## Films with (110) faces: work function, maximum atomic spin moment and density of states near the Fermi level

Below are 6 films with (110) faces with their work function, maximum atomic spin moment and density of states near the Fermi level. We computed them with optB88-vdW, using SIESTA. Geometries were taken from an earlier relaxation with PBE.

| crystal | crystal structure | film | work function (eV) | max. spin moment of an atom (μB) | DOS within 0.2 eV of the Fermi level (states/eV per atom) |
|---|---|---|---|---|---|
| MnFeNi2(110) | Pmmm | 8.3 Å | 4.483 | 3.872 | 0.75 |
| MnAl2Cu(110) | P4/mmm | 6.0 Å | 4.527 | 3.056 | 0.52 |
| Al2CoRh(110) | P4/mmm | 4.2 Å | 4.627 | 0.702 | 1.01 |
| Fe(110) | bcc | 10.0 Å | 4.696 | 2.620 | 1.17 |
| Co2RhRu(110) | P4/mmm | 7.4 Å | 4.777 | 1.505 | 1.72 |
| FeRh(110) | CsCl type | 6.4 Å | 4.803 | 3.289 | 0.86 |

Where the maximum atomic spin moment is larger, the density of states near the Fermi level is usually lower. MnFeNi2(110) is an exception. Its maximum atomic spin moment is larger than that of MnAl2Cu(110) (3.872 μB against 3.056 μB), but its density of states near the Fermi level is higher (0.75 states/eV per atom against 0.52 states/eV per atom). Crystals that contain iron (3 of them) average 3.260 μB in maximum atomic spin moment, the rest 1.754 μB. Across the table, the maximum atomic spin moment ranges from 0.702 μB for Al2CoRh(110) to 3.872 μB for MnFeNi2(110).